On the substitution energy, distance to the site's neighbours and change in volume per atom of zirconium-doped crystals

The following table contains the substitution energy, distance to the site's neighbours and change in volume per atom of 13 zirconium-doped crystals. These values were obtained by calculation with PBE, run in VASP.

| crystal | crystal structure | defect | substitution energy (eV) | mean distance to neighbours (Å) | change in volume (%) |
|---|---|---|---|---|---|
| NaTiO2 | R-3m | Zr-doped, cell of 28 atoms | -0.410 | 2.12 | 3.6 |
| TaNbO5 | Pmm2 | Zr-doped, cell of 28 atoms | 0.340 | 2.18 | 2.0 |
| TiSi | Cmmm | Zr-doped, cell of 32 atoms | 0.135 | 2.84 | 1.6 |
| HfTi2NbN4 | P3m1 | Zr-doped, cell of 32 atoms | 0.033 | 2.22 | 1.6 |
| TiAu | P4/nmm | Zr-doped, cell of 32 atoms | -0.055 | 3.05 | 1.2 |
| NbAl10W | P312 | Zr-doped, cell of 48 atoms | 0.429 | 2.89 | 1.0 |
| NbNiSi | half-Heusler | Zr-doped, cell of 24 atoms | -1.394 | 2.50 | 0.9 |
| TaNb3 | Fm-3m | Zr-doped, cell of 32 atoms | 0.344 | 2.92 | 0.6 |
| Sc2GaN3 | P-3m1 | Zr-doped, cell of 24 atoms | 0.364 | 2.24 | 0.5 |
| HfSiO4 | I4_1/amd | Zr-doped, cell of 36 atoms | 0.331 | 2.21 | 0.3 |
| Hf7TiC4N4 | Pmm2 | Zr-doped, cell of 32 atoms | 0.154 | 2.30 | 0.3 |
| YSc5N6 | P-3m1 | Zr-doped, cell of 36 atoms | -0.439 | 2.25 | 0.1 |
| TiSnS4 | Imma | Zr-doped, cell of 36 atoms | -3.693 | 2.57 | -0.3 |

Of the crystals in the table, Zr-doped NbAl10W had the highest substitution energy, at 0.429 eV, and Zr-doped TiSnS4 the lowest, at -3.693 eV. The values did not reveal any clear connection between the change in volume per atom and the substitution energy.

Defect energies were computed for neutral defects, with atoms exchanged against the pure elements.